### Surface energy and mean nearest-neighbour distance across a set of films with (11-20) faces

Each row of the table belongs to one of 19 films with (11-20) faces and gives surface energy and mean nearest-neighbour distance, calculated with MACE-MPA-0 in MACE.

| crystal | crystal structure | film | surface energy (J/m²) | mean nearest-neighbour distance (Å) |
|---|---|---|---|---|
| AlNiCu(11-20) | P3m1 | 5.3 Å | 1.45 | 2.3893 |
| K4ZnAsP(11-20) | R3m | 5.6 Å | 0.22 | 2.7862 |
| HfAs(11-20) | P6_3/mmc | 5.6 Å | 1.39 | 2.6011 |
| MgGeO3(11-20) | R-3 | 4.9 Å | 1.15 | 1.8722 |
| ZrCdSeC(11-20) | P3m1 | 4.0 Å | 0.52 | 2.1874 |
| Zn3Ag(11-20) | P-6m2 | 4.3 Å | 0.78 | 2.5943 |
| CoPdSeO(11-20) | R3m | 9.5 Å | 0.34 | 2.0533 |
| FeCo(11-20) | R-3m | 6.4 Å | 2.35 | 2.4527 |
| HfMoCN(11-20) | P3m1 | 7.5 Å | 2.07 | 2.0899 |
| Al3GaInAs5(11-20) | R3m | 8.2 Å | 0.55 | 2.4748 |
| Cd2AgAuSb2(11-20) | R3m | 4.7 Å | 0.34 | 2.7611 |
| ZnCuO2(11-20) | P3m1 | 8.0 Å | 0.71 | 1.9246 |
| MgZnO2(11-20) | R-3m | 6.0 Å | 1.66 | 2.0213 |
| Al3AsP2(11-20) | P3m1 | 5.9 Å | 0.76 | 2.3414 |
| Cd2AsCl(11-20) | P3m1 | 4.5 Å | 0.08 | 2.5795 |
| YAl2InN4(11-20) | P3m1 | 5.1 Å | 1.10 | 1.9333 |
| CoW(11-20) | WC type | 6.7 Å | 2.70 | 2.4786 |
| PbSbAsO6(11-20) | P312 | 5.1 Å | 0.59 | 1.8903 |
| ZrTiNbN3(11-20) | P3m1 | 9.3 Å | 2.07 | 2.0932 |

Across the table, the mean nearest-neighbour distance and the surface energy vary without a clear connection. Looking at the mean nearest-neighbour distance alone, the range runs from 1.8722 Å for MgGeO3(11-20) to 2.7862 Å for K4ZnAsP(11-20). The mean nearest-neighbour distance hardly separates FeCo(11-20) (2.4527 Å) from Al3GaInAs5(11-20) (2.4748 Å). Their surface energy, however, does: 2.35 J/m² for FeCo(11-20) and 0.55 J/m² for Al3GaInAs5(11-20).